This entry collects the gap between filled and empty levels and maximum atomic spin moment of 13 point defects in crystals that contain barium. All values come from PBEsol calculations run in CP2K.

| crystal | crystal structure | defect | gap between filled and empty levels (eV) | max. spin moment of an atom (μB) |
|---|---|---|---|---|
| BaSrNiMoO6 | F-43m | Co-doped, cell of 40 atoms | 0.00 | 1.60 |
| Ba2ZrHfO6 | Fm-3m | 25% V | 0.20 | 1.04 |
| Ba4GeBr4 | P-43m | 25% S | 0.00 | 0.81 |
| Ba2ZrTiO6 | P4mm | N-doped, cell of 40 atoms | 0.00 | 0.78 |
| BaSrTi2O6 | I4mm | N-doped, cell of 40 atoms | 0.14 | 0.77 |
| BaSb2O6 | P-31m | Sb vacancy, cell of 26 atoms | 0.43 | 0.72 |
| BaInBO3F2 | P-62c | In vacancy, cell of 47 atoms | 0.13 | 0.67 |
| BaI2 | P-62m | S-doped, cell of 27 atoms | 0.45 | 0.56 |
| Ba2MgB2O6 | R-3m | 25% Si | 0.59 | 0.41 |
| BaCSNCl | P2_1/m | C-on-N antisite, cell of 30 atoms | 0.32 | 0.38 |
| Ba2HfTiO6 | Fm-3m | Ba vacancy, cell of 39 atoms | 0.00 | 0.00 |
| BaTiO3 | Amm2 | 25% Cd | 0.00 | 0.00 |
| Ba2SrHfTi2O9 | P3m1 | Sr interstitial, cell of 31 atoms | 0.00 | 0.00 |

Across these crystals, knowing the maximum atomic spin moment says little about the gap between filled and empty levels. Separating out the 5 crystals that contain titanium gives a mean maximum atomic spin moment of 0.31 μB for that group and 0.77 μB for the remainder.